None of the values in this table are measured. The elastic constant C33, transverse speed of sound, shear modulus and elastic constant C13 of these 18 crystals that contain palladium come from PET-MAD-S 1.6 calculations carried out in UPET.

| crystal | C33 (GPa) | transverse speed of sound (km/s) | shear modulus (GPa) | C13 (GPa) |
|---|---|---|---|---|
| Pd2Pb3 (P-3m1) | 75.2 | 1.1 | 12.9 | 63 |
| AgPdSnSb (P3m1) | 118.7 | 1.2 | 12.8 | 53 |
| K4PdPt (R-3m) | 24.3 | 1.5 | 7.4 | 13 |
| La2Pd2Bi (P4/mbm) | 105.6 | 1.6 | 24.6 | 47 |
| InAuPd2 (P-3m1) | 237.0 | 1.6 | 34.3 | 109 |
| InPd2 (P6_3/mmc) | 235.0 | 1.7 | 31.4 | 71 |
| Ga2Pd (I4/mcm) | 149.1 | 1.7 | 25.3 | 77 |
| PdIrGe (P4/nmm) | 311.1 | 1.9 | 45.2 | 150 |
| SrPd2GeAs (I4mm) | 121.1 | 2.1 | 33.2 | 70 |
| Ga3Pd4Si (R3) | 222.4 | 2.3 | 48.7 | 106 |
| La2Pd3IrSi4 (P4mm) | 171.0 | 2.3 | 42.4 | 99 |
| SrPd2AsP (I4mm) | 135.6 | 2.3 | 39.2 | 66 |
| Mg3Pd2 (P-3m1) | 123.5 | 2.4 | 28.7 | 46 |
| CoPdSeO (R3m) | 441.7 | 2.4 | 45.8 | 93 |
| Al3Pd4Sn (R3) | 212.3 | 2.6 | 54.9 | 104 |
| LaAl3Pd (I4mm) | 117.1 | 2.6 | 36.5 | 64 |
| Al3GaPd4 (R3) | 230.4 | 2.8 | 62.9 | 98 |
| ZnAl4Pd (R-3m) | 197.6 | 3.4 | 51.5 | 52 |

Of all the crystals listed, Al3GaPd4 has the highest shear modulus (62.9 GPa) and K4PdPt the lowest (7.4 GPa). A higher transverse speed of sound usually goes with a higher shear modulus in this table. This is a tendency, and it has exceptions. A counterexample is Mg3Pd2, which has a higher transverse speed of sound than PdIrGe (2.4 km/s against 1.9 km/s) and still a shear modulus that is lower (28.7 GPa against 45.2 GPa). LaAl3Pd and Ga3Pd4Si likewise do not follow the tendency. With 2.6 km/s, LaAl3Pd has the higher transverse speed of sound (compared with 2.3 km/s for Ga3Pd4Si), but the shear modulus of LaAl3Pd is lower, 36.5 GPa as opposed to 48.7 GPa. The mean shear modulus is 51.5 GPa for the 4 crystals that contain aluminium and 30.9 GPa for all the others.